### Fermi velocity, density of states near the Fermi level and density in crystals that contain titanium

This table covers 15 crystals that contain titanium. It gives their Fermi velocity, density of states near the Fermi level and density, calculated with WC. The program was SIESTA.

| crystal | structure | mean Fermi velocity (×10⁵ m/s) | DOS within 0.2 eV of the Fermi level (states/eV per atom) | density (g/cm³) |
|---|---|---|---|---|
| Li3Ti | Cu3Au type | 1.25 | 1.722 | 1.6 |
| Ti2AlC | R-3m | 3.95 | 0.374 | 4.0 |
| TiP | rock salt | 5.25 | 0.635 | 4.3 |
| TiC | rock salt | 5.61 | 0.150 | 5.0 |
| Ti2Co | antifluorite | 2.86 | 0.958 | 5.5 |
| Ti2AlMo | P4/mmm | 3.54 | 0.665 | 5.7 |
| TiVGe2 | Pmm2 | 4.06 | 0.638 | 6.8 |
| TiNi | CsCl type | 3.51 | 1.346 | 6.8 |
| TiFe | CsCl type | 4.61 | 0.292 | 6.9 |
| TiCo | CsCl type | 3.29 | 1.099 | 7.0 |
| TiMo | R-3m | 4.17 | 1.242 | 7.5 |
| TiRh | CsCl type | 3.55 | 1.378 | 8.5 |
| TiRu | CsCl type | 7.27 | 0.254 | 8.7 |
| HfTiCN | R3m | 6.70 | 0.298 | 9.6 |
| TiTaRhRu | P4mm | 3.72 | 0.811 | 12.0 |

- Li3Ti has the highest density of states near the Fermi level in the table, 1.722 states/eV per atom. TiC has the lowest density of states near the Fermi level, 0.150 states/eV per atom.
- The Fermi velocity and the density of states near the Fermi level tend to move in opposite directions. A higher Fermi velocity usually comes with a lower density of states near the Fermi level.
- Not every pair fits. For TiMo the Fermi velocity is 4.17 ×10⁵ m/s and the density of states near the Fermi level is 1.242 states/eV per atom. For Ti2AlMo they are 3.54 ×10⁵ m/s and 0.665 states/eV per atom. The density of states near the Fermi level of TiMo is higher, although its Fermi velocity is higher.